The following 8 crystals of space group P3m1 that contain carbon were calculated with AM05 in VASP, and the table gives their band gaps. The crystal structures had been relaxed with PBEsol before these calculations. Mean atomic masses follow from the formula of each crystal and are not results of the calculations.

```
crystal,mean atomic mass (u),band gap (eV)
TiSiC2,24.99,1.125
Al5Ga5C6N2,32.42,0.633
ZrSiC2,35.83,0.787
TiMo3C2N2,48.47,0.000
HfSiC2,57.65,0.958
TaSiC2,58.26,0.000
TiAl2W3C2,84.67,0.000
TaWC,125.60,0.000
```

Crystals with a higher mean atomic mass tend to have a smaller band gap, though not in every case. HfSiC2 and Al5Ga5C6N2 do not follow this tendency. HfSiC2 has the higher mean atomic mass (57.65 u against 32.42 u), but its band gap (0.958 eV) is larger than that of Al5Ga5C6N2 (0.633 eV). The 4 crystals that contain silicon have a mean band gap of 0.718 eV. For the others the mean is 0.158 eV.

It is not shown here that all of these crystals are obtainable. Several may exist only on paper.